## Computed formation energy and band gap for crystals that contain oxygen

Here we have 8 crystals that contain oxygen. For each one, the formation energy and band gap were calculated with PBEsol in CP2K.

```
crystal,structure,formation energy (eV/atom),band gap (eV)
HfIn2SiO7,Cm,-2.40,2.651
IrWO4,P2_1/c,-1.44,0.000
Sr3NbAlO7,I4mm,-3.00,0.198
Ca2TaSbO6,I4/m,-2.49,1.809
Si2Sb2O7,Fd-3m,-1.88,1.957
MgTc4O8,R-3m,-1.49,0.000
Y2Sc2O,P4/mmm,-1.20,0.000
Sr2ZrSnO6,Fm-3m,-2.77,4.077
```

The formation energy and the band gap tend to go opposite ways. A higher formation energy usually comes with a smaller band gap. There can be exceptions. HfIn2SiO7 and Sr3NbAlO7 break the pattern. The formation energy of HfIn2SiO7 is higher: -2.40 eV/atom against -3.00 eV/atom. But its band gap is larger: 2.651 eV against 0.198 eV.